Calculated values of mean nearest-neighbour distance, band gap and layer spacing for sheets that contain selenium

In the following table you will find 11 sheets that contain selenium together with their mean nearest-neighbour distance, band gap and layer spacing. All of these numbers were calculated with r2SCAN+D3(BJ) in VASP 6.6.1.

| crystal | form | mean nearest-neighbour distance (Å) | band gap (eV) | layer spacing (Å) |
|---|---|---|---|---|
| Pt2SnSe4S2 | 2 layers | 2.4651 | 1.479 | 5.92 |
| GeAsSe | 3 layers | 2.3913 | 2.025 | 5.99 |
| SiSeS | 2 layers | 2.3674 | 0.819 | 6.02 |
| ZrTaSe2S2 | 2 layers | 2.5299 | 0.000 | 6.07 |
| Hf2Se3S | 3 layers | 2.5982 | 0.877 | 6.16 |
| Ga2Se5 | 2 layers | 2.4197 | 1.594 | 6.22 |
| Hf3Te2Se3S | 2 layers | 2.6649 | 0.269 | 6.44 |
| NbTeSe | turned 180°, Se over a hollow | 2.6648 | 0.000 | 6.60 |
| W2TeSe3 | 2 layers | 2.5624 | 1.352 | 6.95 |
| In6TeSe2S3 | 2 layers | 2.5827 | 1.546 | 8.48 |
| BiSbSe3 | parallel, Se over Sb | 2.8539 | 0.711 | 9.93 |

Crystals with a larger layer spacing mostly have a larger mean nearest-neighbour distance as well. The tendency does not hold for In6TeSe2S3 and Hf3Te2Se3S. The layer spacing of In6TeSe2S3 is 8.48 Å and that of Hf3Te2Se3S is 6.44 Å, but the mean nearest-neighbour distance of In6TeSe2S3, 2.5827 Å, is smaller than the 2.6649 Å of Hf3Te2Se3S. I find the largest layer spacing for BiSbSe3, 9.93 Å, and the smallest for Pt2SnSe4S2, 5.92 Å.